# Calculated density of states near the Fermi level and defect formation energy for point defects in crystals that contain scandium

Below are 9 point defects in crystals that contain scandium with their density of states near the Fermi level and defect formation energy, all computed at the PBE level using Quantum ESPRESSO.

```
crystal   crystal structure                                             defect  DOS within 0.4 eV of the Fermi level (states/eV per atom)  defect formation energy (eV)
ScZr                   P3m1  Zr-on-Sc antisite (site 3 of 5), cell of 40 atoms                                                      1.369                         −0.08
Sc3TiN4               Pm-3m                Ti-on-Sc antisite, cell of 32 atoms                                                      0.202                          0.36
ScAu3              P6_3/mmc                  Sc interstitial, cell of 25 atoms                                                      0.509                          1.04
ScAuGe               P6_3mc                Ge-on-Au antisite, cell of 36 atoms                                                      0.356                          1.88
ScCu              CsCl type                Sc-on-Cu antisite, cell of 32 atoms                                                      0.920                          2.27
ScVSi2S2               P4mm                 Si-on-V antisite, cell of 24 atoms                                                      0.318                          2.45
Sc2PBr3              P4/mmm   P-on-Br antisite (2-fold site), cell of 24 atoms                                                      0.342                          2.91
LiScSn         half-Heusler                Sc-on-Sn antisite, cell of 24 atoms                                                      0.587                          4.03
ScSb              rock salt                Sc-on-Sb antisite, cell of 32 atoms                                                      0.442                          5.44
```

Within this set, defect formation energy and density of states near the Fermi level appear unrelated. Of all entries, the Zr-on-Sc antisite in ScZr has the highest density of states near the Fermi level, at 1.369 states/eV per atom, and the Ti-on-Sc antisite in Sc3TiN4 the lowest, at 0.202 states/eV per atom.

Each defect is neutral, with its energy given for atoms exchanged with the pure elements.